In this experiment the ionisation energy and minimum direct gap of 8 films with (001) faces were computed with rev-vdW-DF2, and CP2K was used for all runs. The table collects the results. All calculations start from structures that were relaxed earlier with PBEsol.

```
crystal	crystal structure	film	ionisation energy (eV)	minimum direct gap (eV)
LiAgF4(001)	P2_1/c	12.1 Å	9.0	0.593
SiO2(001)	P4_12_12	8.8 Å	8.3	4.009
GaInO3(001)	C2/m	5.9 Å	6.9	0.766
TaNO(001)	C2/m	19.2 Å	6.3	1.888
TaInSe2S2(001)	P2_1/c	12.7 Å	5.9	0.457
Sc4InN5(001)	I4/m	4.5 Å	4.1	1.503
ScAlN2(001)	I4_1/amd	4.2 Å	3.9	1.049
BaO(001)	rock salt	8.4 Å	3.3	1.893
```

No crystal here exceeds SiO2(001) in minimum direct gap, which reaches 4.009 eV, and none falls below TaInSe2S2(001), which comes to 0.457 eV. The minimum direct gap and the ionisation energy show no clear relation in this table. Although TaNO(001) (1.888 eV) and BaO(001) (1.893 eV) hardly differ in minimum direct gap, the ionisation energy is 6.3 eV for the first and 3.3 eV for the second. Averaged over the 4 crystals that contain oxygen, the minimum direct gap is 2.139 eV, and over the remaining ones it is 0.900 eV.